For 10 crystals with the zinc-blende structure, the Fermi velocity and density of states near the Fermi level were calculated with WC using FLEUR MaX-R8.1 and are given below. These calculations start from structures relaxed with PBEsol. Unlike the other columns, the mean atomic mass comes directly from the formula, not from the calculations.

| crystal | mean Fermi velocity (×10⁵ m/s) | DOS within 0.2 eV of the Fermi level (states/eV per atom) | mean atomic mass (u) |
|---|---|---|---|
| CuSe | 5.5 | 0.8 | 71.26 |
| BiAs | 6.1 | 0.5 | 141.95 |
| FeSi | 2.0 | 1.5 | 41.97 |
| CuTe | 6.4 | 0.7 | 95.57 |
| CuO | 2.8 | 1.1 | 39.77 |
| PtGe | 9.4 | 0.4 | 133.86 |
| TaGe | 3.9 | 0.8 | 126.79 |
| CuS | 5.1 | 0.8 | 47.80 |
| NbC | 5.4 | 0.5 | 52.46 |
| AlIn | 7.9 | 0.7 | 70.90 |

The highest Fermi velocity belongs to PtGe (9.4 ×10⁵ m/s), the lowest to FeSi (2.0 ×10⁵ m/s). In most cases, the Fermi velocity is lower where the density of states near the Fermi level is higher. CuTe departs from this trend: its density of states near the Fermi level of 0.7 states/eV per atom exceeds the 0.5 states/eV per atom of NbC, yet its Fermi velocity of 6.4 ×10⁵ m/s is higher than the 5.4 ×10⁵ m/s of NbC. Another counterexample involves AlIn and BiAs. Although AlIn has the higher density of states near the Fermi level of the two (0.7 states/eV per atom against 0.5 states/eV per atom), its Fermi velocity of 7.9 ×10⁵ m/s is higher than the value of 6.1 ×10⁵ m/s for BiAs.